**Computed band gaps for crystals of four elements**

For 10 crystals of four elements, the table gives the band gaps as LDA (VWN) calculations in FLEUR yield them. All calculations start from structures that PBE+D3(BJ) had already relaxed. The calculations play no part in the mean atomic mass, which the formula already gives.

| crystal | mean atomic mass (u) | band gap (eV) |
|---|---|---|
| HgPbTeSe (P6_3mc) | 153.6 | 0.49 |
| W3MoSe6S2 (P3m1) | 98.8 | 0.48 |
| SbAsTe2S (R3m) | 96.8 | 0.32 |
| Mo2TeSe2S (P3m1) | 84.9 | 0.30 |
| BiSbTeSe2 (R3m) | 123.3 | 0.27 |
| TiSn3Se6S2 (P-3m1) | 78.5 | 0.00 |
| ReMoP2Br2 (P-6m2) | 84.0 | 0.00 |
| TaMoTeS3 (P3m1) | 83.4 | 0.00 |
| TiSnSe2S2 (P3m1) | 64.8 | 0.00 |
| InGeSbSe4 (R3m) | 89.3 | 0.00 |

Of the crystals in the table, 5 contain tellurium. Their mean band gap is 0.28 eV, against 0.10 eV for the remainder. The table shows a tendency for the mean atomic mass to increase along with the band gap. One exception involves SbAsTe2S and BiSbTeSe2. Although SbAsTe2S has the larger band gap, with 0.32 eV against 0.27 eV, its mean atomic mass of 96.8 u is lower than that of BiSbTeSe2, 123.3 u.